## Results for crystals that contain iron, net spin moments per atom

This log entry collects the net spin moments per atom of 13 crystals that contain iron, calculated at the PBEsol level in GPAW. The mean atomic mass is not a calculated result but follows directly from the formula.

| crystal | structure | net moment per atom (μB) | mean atomic mass (u) |
|---|---|---|---|
| ZnFeTe2 | P-4m2 | 0.00 | 94.11 |
| Li2FeO3 | Cmc2_1 | 0.00 | 19.62 |
| CrFeOs2Sb6As2 | Cm | 0.16 | 114.06 |
| Ti2FeCo | P4/mmm | 0.19 | 52.63 |
| Fe2MoB4 | Immm | 0.20 | 35.84 |
| SrCaFeBiO6 | F-43m | 0.29 | 48.85 |
| Fe4SiGe3 | R3 | 0.49 | 58.67 |
| NaHf2FeO6 | I-42m | 0.50 | 53.18 |
| FeSbO3 | P4mm | 1.00 | 45.12 |
| Fe3CoNi5Pt3 | Pmm2 | 1.21 | 92.10 |
| TlFeCo2 | Heusler | 1.30 | 94.52 |
| MgFe2O3 | I4/mmm | 1.33 | 30.67 |
| Al2Fe5 | R-3m | 1.43 | 47.60 |

A pair worth recording: ZnFeTe2 and TlFeCo2, nearly matched in mean atomic mass (94.11 u, 94.52 u) but clearly apart in net spin moment per atom (0.00 μB, 1.30 μB). For this set, net spin moment per atom shows no obvious dependence on mean atomic mass.